Point defects in crystals that contain chromium: change in volume per atom, substitution energy and density of states near the Fermi level

Listed below are the change in volume per atom, substitution energy and density of states near the Fermi level of 15 point defects in crystals that contain chromium, as calculated with PBEsol in the unnamed code.

| crystal | crystal structure | defect | change in volume (%) | substitution energy (eV) | DOS within 0.4 eV of the Fermi level (states/eV per atom) |
|---|---|---|---|---|---|
| MgCrF6 | R-3 | In-doped, cell of 32 atoms | 4.36 | 1.7 | 0.38 |
| CrSi2 | I4/mmm | Ta-doped, cell of 27 atoms | 3.03 | 0.7 | 0.23 |
| Cr2WP3 | P-6m2 | Nb-doped, cell of 24 atoms | 2.53 | −0.5 | 0.55 |
| V3CrO8 | Cmmm | Sc-doped, cell of 24 atoms | 2.42 | −2.2 | 0.34 |
| CrNiSe2 | P-3m1 | Bi-doped, cell of 36 atoms | 1.61 | 1.6 | 0.65 |
| TiCr2 | cubic Laves | Hf-doped, cell of 24 atoms | 1.34 | 0.1 | 0.67 |
| Cr2CuS4 | spinel | Pt-doped, cell of 28 atoms | 0.88 | 0.8 | 0.35 |
| CrMoCN | P-6m2 | B-doped, cell of 32 atoms | 0.60 | 0.3 | 0.39 |
| Cr3Si | Pm-3n | As-doped, cell of 32 atoms | 0.46 | 0.9 | 0.69 |
| Cr2N | P-31m | C-doped, cell of 27 atoms | 0.37 | 1.2 | 1.04 |
| CrIr3 | Cu3Au type | V-doped, cell of 32 atoms | 0.19 | −1.0 | 0.76 |
| Cr23C6 | Fm-3m | Mn-doped, cell of 29 atoms | −0.33 | −0.1 | 0.86 |
| TaCr2 | cubic Laves | Mn-doped, cell of 24 atoms | −0.36 | −0.1 | 1.11 |
| Cr3Rh | Pm-3n | Ni-doped, cell of 32 atoms | −0.98 | −0.1 | 1.39 |
| Cr5P4I4 | P3m1 | Te-doped, cell of 26 atoms | −1.04 | 0.6 | 0.38 |

The largest change in volume per atom in the table belongs to In-doped MgCrF6, at 4.36 %, and the smallest to Te-doped Cr5P4I4, at −1.04 %. Sorting by change in volume per atom brings out a trend: the density of states near the Fermi level is mostly lower where the change in volume per atom is larger, even if not in every case. One exception is As-doped Cr3Si: its change in volume per atom is larger than that of Te-doped Cr5P4I4 (0.46 % against −1.04 %), yet its density of states near the Fermi level is higher, at 0.69 states/eV per atom against 0.38 states/eV per atom. With a change in volume per atom of 2.53 % against 0.88 % for Pt-doped Cr2CuS4, Nb-doped Cr2WP3 has the larger change in volume per atom of the two. Here too the tendency fails, since the density of states near the Fermi level of Nb-doped Cr2WP3 (0.55 states/eV per atom) is higher than that of Pt-doped Cr2CuS4 (0.35 states/eV per atom). All defects are taken as neutral. Their energies refer to exchange of atoms with the pure elements.